For 15 crystals with the rock-salt structure, we calculated the Fermi velocity and density of states near the Fermi level with r2SCAN, running Quantum ESPRESSO. Here is what came out. The crystal structures were relaxed beforehand with PBEsol. The mean atomic mass is given by the formula of each crystal and is not an output of the calculations.

<table>
<tr><th>crystal</th><th>mean Fermi velocity (×10⁵ m/s)</th><th>mean atomic mass (u)</th><th>DOS within 0.2 eV of the Fermi level (states/eV per atom)</th></tr>
<tr><td>CoO</td><td>0.912</td><td>37.5</td><td>1.8</td></tr>
<tr><td>CoSi</td><td>4.916</td><td>43.5</td><td>0.6</td></tr>
<tr><td>CrP</td><td>6.168</td><td>41.5</td><td>0.3</td></tr>
<tr><td>NbP</td><td>7.331</td><td>61.9</td><td>0.7</td></tr>
<tr><td>MnN</td><td>7.444</td><td>34.5</td><td>0.4</td></tr>
<tr><td>TiN</td><td>7.683</td><td>30.9</td><td>0.4</td></tr>
<tr><td>ScS</td><td>7.921</td><td>38.5</td><td>0.5</td></tr>
<tr><td>ZrS</td><td>8.657</td><td>61.6</td><td>0.6</td></tr>
<tr><td>LaS</td><td>8.776</td><td>85.5</td><td>0.5</td></tr>
<tr><td>NiSi</td><td>8.787</td><td>43.4</td><td>0.5</td></tr>
<tr><td>YS</td><td>9.342</td><td>60.5</td><td>0.4</td></tr>
<tr><td>TaC</td><td>9.571</td><td>96.5</td><td>0.3</td></tr>
<tr><td>ZrN</td><td>10.618</td><td>52.6</td><td>0.3</td></tr>
<tr><td>HfN</td><td>11.279</td><td>96.2</td><td>0.3</td></tr>
<tr><td>BP</td><td>11.872</td><td>20.9</td><td>0.3</td></tr>
</table>

On the whole, the Fermi velocity goes down as the density of states near the Fermi level goes up, although some crystals may not fit the trend. Compare NiSi with CrP. The density of states near the Fermi level is higher for NiSi (0.5 states/eV per atom against 0.3 states/eV per atom), but the Fermi velocity of NiSi is higher (8.787 ×10⁵ m/s against 6.168 ×10⁵ m/s). At the top end of the Fermi velocity column is BP (11.872 ×10⁵ m/s), and at the bottom end is CoO (0.912 ×10⁵ m/s).